The table lists the ionisation energy, band gap and electron affinity of 11 films with (110) faces, calculated with r2SCAN in VASP 6.6.1.

| crystal | crystal structure | film | ionisation energy (eV) | band gap (eV) | electron affinity (eV) |
|---|---|---|---|---|---|
| Rb2SiF6(110) | Fm-3m | 9.1 Å | 8.519 | 7.631 | 0.888 |
| KCl(110) | rock salt | 11.0 Å | 6.045 | 5.111 | 0.934 |
| MgO(110) | rock salt | 19.3 Å | 4.834 | 2.746 | 2.088 |
| YPO4(110) | I4_1/amd | 7.3 Å | 7.636 | 5.303 | 2.333 |
| SiGe(110) | zinc blende | 4.0 Å, H-capped | 5.143 | 2.438 | 2.705 |
| Si(110) | Ia-3 | 4.7 Å, H-capped | 5.226 | 2.381 | 2.845 |
| Si3Ge(110) | Pmma | 4.1 Å, H-capped | 5.912 | 2.889 | 3.023 |
| AlN(110) | rock salt | 15.7 Å | 4.729 | 1.654 | 3.075 |
| MgZn4O5(110) | I4/mmm | 4.3 Å | 5.094 | 1.596 | 3.498 |
| CuBr(110) | zinc blende | 8.1 Å | 5.243 | 1.725 | 3.518 |
| CuI(110) | zinc blende | 6.3 Å | 5.047 | 1.241 | 3.806 |

Crystals with a larger electron affinity tend to have a smaller band gap. Compared with SiGe(110), Si3Ge(110) has a larger electron affinity, 3.023 eV against 2.705 eV, and nevertheless a larger band gap, 2.889 eV against 2.438 eV. Among these crystals, the band gap of Rb2SiF6(110) is largest, at 7.631 eV. That of CuI(110) is smallest, at 1.241 eV.